## Energy above the bulk, maximum atomic spin moment and work function for a set of sheets that contain tellurium

This table records the energy above the bulk, maximum atomic spin moment and work function calculated for 12 sheets that contain tellurium. VASP 6.6.1 was used with rev-vdW-DF2 throughout.

```
crystal	form	energy above the bulk (J/m²)	max. spin moment of an atom (μB)	work function (eV)
MnGe2Te4	single layer	0.42	3.1	4.852
CrCuTe2	2 layers	0.44	3.0	4.741
TaCrTe4	single layer	0.39	2.7	4.842
CrTe2	2 layers	0.57	2.7	5.252
TiCrTe4	2 layers	0.44	2.6	5.133
HfCrTe2S2	single layer	0.41	2.6	5.422
MnFeTe2	2 layers	0.48	2.2	4.531
FeTe	4 layers	0.44	2.0	4.536
HfVTe4	single layer	0.41	1.5	5.056
HfVTe2S2	single layer	0.41	1.2	5.235
CoSb2Te4	2 layers	0.40	0.8	4.217
CeTe3	single layer	0.35	0.6	4.961
```

Sorting the crystals by maximum atomic spin moment did not bring the work functions into any clear order. Of the crystals in the table, HfCrTe2S2 had the largest work function, at 5.422 eV, and CoSb2Te4 the smallest, at 4.217 eV. Of the crystals in the table, 3 contain hafnium. Their work function averaged 5.238 eV, whereas the others averaged 4.785 eV.